Calculated values (HSE06, VASP) of the effective electron mass and formation energy for 13 crystals that contain gallium follow.

| crystal | structure | electron mass (mₑ) | formation energy (eV/atom) |
|---|---|---|---|
| AlGa3Sb3P | R3m | 0.16 | -0.28 |
| GaIn6P7 | R3 | 0.09 | -0.34 |
| Ga4Ge2SeS | I-4 | 0.07 | -0.35 |
| Ga2GeSe | I-42d | 0.06 | -0.35 |
| GaIn6As7 | R3 | 0.03 | -0.38 |
| Al2GaCd3Sb3Te3 | Cm | 0.08 | -0.40 |
| GaAgTe2 | I-42d | 0.10 | -0.40 |
| GaAgHg2Se2S2 | Fmm2 | 0.09 | -0.43 |
| Al2GaCd3As3Se3 | Cm | 0.10 | -0.64 |
| AlGaTeS2 | Cc | 0.41 | -0.84 |
| Be2GaCuS4 | I-42m | 0.42 | -0.92 |
| NaGaO2 | R-3m | 0.32 | -1.92 |
| ScAlGa2O6 | C2/m | 0.37 | -2.56 |

Crystals with a higher formation energy mostly have a smaller effective electron mass. An exception: AlGa3Sb3P, with formation energy -0.28 eV/atom, has an effective electron mass of 0.16 mₑ, while Al2GaCd3Sb3Te3, with formation energy -0.40 eV/atom, has 0.08 mₑ. So AlGa3Sb3P has the higher formation energy, but its effective electron mass is larger. Likewise, GaIn6P7 and GaIn6As7 do not follow the trend. Of the two, GaIn6P7 has the higher formation energy (-0.34 eV/atom against -0.38 eV/atom), while its effective electron mass, 0.09 mₑ, is larger than the 0.03 mₑ of GaIn6As7. These results say nothing about whether all the crystals can be made, and some are purely hypothetical.